Computed formation energies across crystals of space group R3m

Calculated formation energies for 12 crystals of space group R3m (PBEsol, Quantum ESPRESSO). Unlike the other columns, the mean atomic mass follows from the formula alone.

| crystal | formation energy (eV/atom) | mean atomic mass (u) |
|---|---|---|
| Al7GaCu4 | -0.18 | 42.7 |
| Zn4Al7Ga | 0.05 | 43.3 |
| CaMgSi2Ge2 | -0.22 | 44.3 |
| Zn7Se3S4 | -0.74 | 58.8 |
| ZrHf2Ti2N5 | -1.93 | 61.4 |
| Ta2Nb2VC5 | -0.61 | 65.9 |
| LiSbTeO | -0.73 | 68.1 |
| Ga6InAs7 | -0.28 | 75.5 |
| Ga4In3As5P2 | -0.25 | 75.7 |
| GaIn4As2P3 | -0.20 | 77.2 |
| In5Sb2As3 | -0.12 | 104.2 |
| SiSn3Pb6 | 0.29 | 162.7 |

The mean atomic mass does not follow the formation energy in any obvious way across these crystals. Range of formation energy: from -1.93 eV/atom for ZrHf2Ti2N5 up to 0.29 eV/atom for SiSn3Pb6.